### Crystals of space group Cmm2: transverse speed of sound, mean nearest-neighbour distance and formation energy

Calculated with SevenNet-l3i5 in SevenNet, the transverse speed of sound, mean nearest-neighbour distance and formation energy of 15 crystals of space group Cmm2 are summarized in the following table. The column of mean atomic masses follows from the composition alone and required no calculation.

```
crystal      mean atomic mass (u)  transverse speed of sound (km/s)  mean nearest-neighbour distance (Å)  formation energy (eV/atom)
SiGeSn2O8                   38.84                              4.31                                1.890                       -1.80
HfGe2SnO8                   47.54                              3.83                                1.950                       -2.04
MnFe2NiB2                   41.16                              3.67                                2.133                       -0.32
MnFe2CoB2                   41.20                              3.65                                2.127                       -0.35
Ba3Ti2SnO9                  51.36                              3.63                                2.135                       -2.79
Mg2BiSb3O12                 45.27                              3.54                                2.026                       -1.62
HfTiNb2O8                   45.01                              3.45                                2.039                       -2.81
Hf2TiNbO8                   52.15                              3.40                                2.044                       -3.09
HfTiTaNbO8                  52.35                              3.23                                2.025                       -2.88
HfTiTa2O8                   59.69                              3.07                                2.021                       -2.94
Mg2Bi3SbO12                 54.96                              2.88                                2.070                       -1.37
SiGePb2O8                   53.59                              2.87                                1.907                       -1.35
Si2Ge3Sn2C                  65.44                              2.27                                2.267                        0.24
SrZrAg2Te4                 113.12                              1.35                                2.839                       -0.73
ZrAg2PbTe4                 128.07                              0.77                                2.859                       -0.41
```

Crystals with a higher mean atomic mass tend to have a lower transverse speed of sound. For HfGe2SnO8 and MnFe2CoB2, the trend does not hold: the mean atomic mass is 47.54 u for HfGe2SnO8 and 41.20 u for MnFe2CoB2, whereas the transverse speed of sound is 3.83 km/s and 3.65 km/s, respectively, so the transverse speed of sound of HfGe2SnO8 is higher. Nor does the tendency hold for Ba3Ti2SnO9 and HfTiNb2O8. Here the mean atomic mass of Ba3Ti2SnO9, 51.36 u, is higher than the 45.01 u of HfTiNb2O8, but the corresponding transverse speed of sound values are 3.63 km/s and 3.45 km/s, so the transverse speed of sound of Ba3Ti2SnO9 is higher.